**Band gap and effective electron mass computed for a set of crystals that contain potassium**

This table gives computed band gap and effective electron mass for 9 crystals that contain potassium. The calculations used LDA as implemented in VASP. Structural relaxation preceded these calculations and used r2SCAN.

```
crystal    structure  band gap (eV)  electron mass (mₑ)
K2TaNbO6       Fm-3m           1.69               0.372
K3SiBr7       P4/mbm           1.73               0.877
KLiTa2O6         R3m           1.97               1.337
KInBr2         P-3m1           2.50               0.366
CsKGe2Br6         Pm           2.91               0.567
KZr2AlO6        Amm2           3.04               0.613
K3TaO8         I-42m           3.05               1.469
KScZr2O6        Amm2           3.31               1.551
KNa3Te2O6        P-3           3.47               1.509
```

Among these crystals, the band gap is largest for KNa3Te2O6 (3.47 eV). It is smallest for K2TaNbO6 (1.69 eV). A larger effective electron mass usually goes with a larger band gap in this set. The trend does not hold for K3SiBr7 and KInBr2. K3SiBr7 has an effective electron mass of 0.877 mₑ, which is larger than the 0.366 mₑ of KInBr2. Its band gap of 1.73 eV is still smaller than the 2.50 eV of KInBr2.